## The volume per atom, transverse speed of sound and minimum optical phonon frequency of crystals of space group Imma from calculation

For each of 8 crystals of space group Imma, the table gives the volume per atom, transverse speed of sound and minimum optical phonon frequency as calculated with PET-OMat-S in UPET 0.3.1.

| crystal | volume per atom (Å³) | transverse speed of sound (km/s) | min. optical phonon at Γ (cm⁻¹) |
|---|---|---|---|
| CeCrRu | 17.2 | 1.41 | −91.6 |
| PdWS4 | 20.4 | 1.66 | −109.1 |
| PdReS4 | 19.9 | 1.91 | −113.7 |
| LuCoRh | 16.0 | 2.00 | 84.8 |
| TiVW | 16.1 | 2.09 | 114.2 |
| Li2NiP2O7 | 12.8 | 2.67 | 78.3 |
| ZnGeH6 | 12.8 | 2.76 | −331.4 |
| TiCoCu | 12.9 | 2.89 | −77.8 |

The highest transverse speed of sound in the table belongs to TiCoCu (2.89 km/s), the lowest to CeCrRu (1.41 km/s). Crystals with a higher transverse speed of sound mostly have a smaller volume per atom. TiCoCu does not follow this: its transverse speed of sound is higher than that of Li2NiP2O7 (2.89 km/s against 2.67 km/s), yet its volume per atom is larger (12.9 Å³ against 12.8 Å³). Negative values in the table below stand for imaginary frequencies. Where one appears, the structure is not stable in the form given.